**Computed ionisation energy, electron affinity and band gap of films that contain gallium**

For 9 films that contain gallium, the table gives the ionisation energy, electron affinity and band gap calculated with PBE in CP2K. The crystal structures had been relaxed with r2SCAN before these calculations.

```
crystal          crystal structure    film  ionisation energy (eV)  electron affinity (eV)  band gap (eV)
Sc2GaN3(100)                Cmc2_1  16.1 Å                   2.917                    1.74            1.2
GaInSb2(100)                Pmn2_1   8.9 Å                   4.547                    3.89            0.7
Ga2InAs3(010)               Cmc2_1   7.1 Å                   4.955                    3.87            1.1
GaCuS2(110)                  I-42d   9.4 Å                   5.349                    3.93            1.4
GaAlAs2(010)                    Cm  10.0 Å                   5.313                    3.88            1.4
AlGa2As3(100)                 Imm2   8.0 Å                   5.085                    4.00            1.1
YGaIn2N4(010)                   Cm   7.1 Å                   4.473                    3.52            0.9
Li3Al2GaO6(010)               C2/m  12.8 Å                   6.034                    2.53            3.5
LuGaO3(11-20)                  R3c   5.4 Å                   6.331                    3.63            2.7
```

Ionisation energy and band gap tend to rise together here: a larger band gap mostly comes with a higher ionisation energy. Compared with GaInSb2(100), Sc2GaN3(100) has the larger band gap (1.2 eV against 0.7 eV), yet its ionisation energy, at 2.917 eV against 4.547 eV, is lower. The largest band gap in the table belongs to Li3Al2GaO6(010) (3.5 eV), the smallest to GaInSb2(100) (0.7 eV). The 3 crystals that contain indium have a mean band gap of 0.9 eV, the others one of 1.9 eV.